**Table of substitution energy, change in volume per atom and density of states near the Fermi level for point defects in crystals that contain tin**

This section reports substitution energy, change in volume per atom and density of states near the Fermi level of 13 point defects in crystals that contain tin, computed with r2SCAN+D3(BJ) in VASP.

| crystal | crystal structure | defect | substitution energy (eV) | change in volume (%) | DOS within 0.4 eV of the Fermi level (states/eV per atom) |
|---|---|---|---|---|---|
| TaSn2SeS5 | P3m1 | I-doped, cell of 36 atoms | 0.2 | 3.2 | 0.19 |
| SiSn7 | P-43m | Sb-doped, cell of 32 atoms | −0.1 | 2.5 | 0.12 |
| Hf2TaSnS8 | P3m1 | La-doped, cell of 48 atoms | 1.9 | 1.6 | 0.26 |
| Sn2TeS3 | P3m1 | Cl-doped, cell of 24 atoms | −0.1 | 1.5 | 0.33 |
| SnTeS | P3m1 | Bi-doped, cell of 24 atoms | 0.4 | 1.3 | 0.39 |
| ZrSnTe4 | P-3m1 | Bi-doped, cell of 24 atoms | 0.4 | 1.3 | 0.37 |
| GeSn2Se6 | P-3m1 | Sb-doped, cell of 36 atoms | 0.8 | 0.3 | 0.13 |
| PtSnSe4 | P2/m | Zr-doped, cell of 24 atoms | −2.5 | 0.3 | 0.06 |
| TiSnTe2S2 | P3m1 | Sb-doped, cell of 24 atoms | 0.6 | 0.2 | 0.40 |
| TaSnSe2S2 | Pm | P-doped, cell of 24 atoms | 1.4 | −0.8 | 0.29 |
| Pt2SnSe6 | P-3m1 | P-doped, cell of 36 atoms | 0.5 | −1.5 | 0.13 |
| SnO | P4/nmm | Sb-doped, cell of 32 atoms | 1.2 | −2.3 | 0.07 |
| VSnSe2S2 | P-3m1 | In-doped, cell of 24 atoms | 0.3 | −2.8 | 0.47 |

In-doped VSnSe2S2 has the highest density of states near the Fermi level in this set (0.47 states/eV per atom). The lowest value is that of Zr-doped PtSnSe4 (0.06 states/eV per atom). No clear dependence of the change in volume per atom on the density of states near the Fermi level can be read from the table.